For 6 nickel-doped crystals that contain germanium, we calculated the maximum atomic spin moment, change in volume per atom, density of states near the Fermi level and distance to the site's neighbours with PBEsol, using the unnamed plane-wave code, and the results are collected in the table below.

| crystal | crystal structure | defect | max. spin moment of an atom (μB) | change in volume (%) | DOS within 0.4 eV of the Fermi level (states/eV per atom) | mean distance to neighbours (Å) |
|---|---|---|---|---|---|---|
| FeGe2 | I4/mcm | Ni-doped, cell of 24 atoms | 1.271 | 0.120 | 0.54 | 2.51 |
| Fe3Ge | P6_3/mmc | Ni-doped, cell of 24 atoms | 2.149 | -0.227 | 0.87 | 2.53 |
| MnAlGe | P4/nmm | Ni-doped, cell of 24 atoms | 1.966 | -1.669 | 0.49 | 2.57 |
| Fe2Co3Ge | P-3m1 | Ni-doped, cell of 36 atoms | 2.787 | -0.544 | 0.89 | 2.49 |
| Al2Co3GeO8 | Imm2 | Ni-doped, cell of 28 atoms | 2.171 | -0.101 | 0.39 | 2.02 |
| MnCo2Ge | Heusler | Ni-doped, cell of 32 atoms | 3.066 | 0.467 | 0.44 | 2.47 |

Crystals with a larger distance to the site's neighbours tend to have a smaller maximum atomic spin moment. Compare Ni-doped Fe3Ge with Ni-doped FeGe2. The distance to the site's neighbours is larger for Ni-doped Fe3Ge (2.53 Å against 2.51 Å), but the maximum atomic spin moment of Ni-doped Fe3Ge is larger (2.149 μB against 1.271 μB). The values of the maximum atomic spin moment span from 1.271 μB, found for Ni-doped FeGe2, to 3.066 μB, found for Ni-doped MnCo2Ge. The mean maximum atomic spin moment is 2.675 μB among the 3 crystals that contain cobalt and 1.795 μB among the rest. Ni-doped FeGe2 and Ni-doped Fe3Ge have nearly the same distance to the site's neighbours (2.51 Å and 2.53 Å), but their maximum atomic spin moment differs clearly, at 1.271 μB and 2.149 μB.